VASP 6.6.1 was used to calculate minimum optical phonon frequency and formation energy at the BEEF-vdW level for 7 crystals that contain niobium, and the table reports the values obtained. Mean atomic masses are obtained from the formulas, not from the calculations.

| crystal | structure | mean atomic mass (u) | min. optical phonon at Γ (cm⁻¹) | formation energy (eV/atom) |
|---|---|---|---|---|
| TiNbAlW | P4mm | 88 | 151.6 | -0.22 |
| NbAl5Co4 | P4/mmm | 46 | 95.3 | -0.55 |
| NbAl5Ni4 | P4/mmm | 46 | 90.0 | -0.61 |
| NbAl5Rh4 | P4/mmm | 64 | 76.2 | -0.93 |
| NbAlPb2O6 | Fm-3m | 63 | 45.7 | -2.22 |
| Mg2NbAlO6 | Fm-3m | 26 | -312.1 | -2.46 |
| Ca2NbAlO6 | Fm-3m | 30 | -186.0 | -3.04 |

Of all entries, TiNbAlW has the highest minimum optical phonon frequency, 151.6 cm⁻¹, and Mg2NbAlO6 the lowest, -312.1 cm⁻¹. The data show a tendency for a higher formation energy to go with a higher minimum optical phonon frequency. Compare Mg2NbAlO6 (formation energy -2.46 eV/atom, minimum optical phonon frequency -312.1 cm⁻¹) with Ca2NbAlO6 (formation energy -3.04 eV/atom, minimum optical phonon frequency -186.0 cm⁻¹). Here the crystal with the higher formation energy has the lower minimum optical phonon frequency. Splitting the table into the 3 crystals that contain oxygen and the remainder gives mean minimum optical phonon frequencies of -150.8 cm⁻¹ and 103.3 cm⁻¹, respectively. In the table below, imaginary phonon frequencies are listed as negative values. A structure with such modes is not dynamically stable as given.